For 10 crystals that contain yttrium, the table gives the density and mean nearest-neighbour distance as calculated with PET-OMat-S in UPET. No calculation is needed for the mean atomic mass, which follows from the formula.

| crystal | structure | density (g/cm³) | mean nearest-neighbour distance (Å) | mean atomic mass (u) |
|---|---|---|---|---|
| Y2MnCoPb2 | P-4m2 | 8.397 | 2.8900 | 118 |
| Y6AlGaC2 | P4/mmm | 4.703 | 2.6349 | 65 |
| Y2AlGaNi8 | Cmmm | 7.317 | 2.5072 | 62 |
| YIn3N4 | Pm-3m | 7.484 | 2.3854 | 61 |
| Y2ScInN4 | I4/mmm | 5.994 | 2.3327 | 49 |
| Y2Sc2AlN5 | R3m | 4.978 | 2.2807 | 36 |
| Y3GaN4 | P3m1 | 4.895 | 2.1664 | 49 |
| YSc2GaN4 | Imm2 | 5.213 | 2.1575 | 38 |
| YScAl2N4 | P2/m | 4.695 | 2.1566 | 30 |
| YScV2O8 | I-4 | 4.376 | 1.8469 | 30 |

- A higher density mostly goes with a larger mean nearest-neighbour distance.
- An exception is Y2ScInN4: its density is higher than that of Y6AlGaC2 (5.994 g/cm³ against 4.703 g/cm³), yet its mean nearest-neighbour distance is smaller (2.3327 Å against 2.6349 Å).
- A mean density of 5.051 g/cm³ holds for the 5 crystals that contain scandium, and one of 6.559 g/cm³ for the others.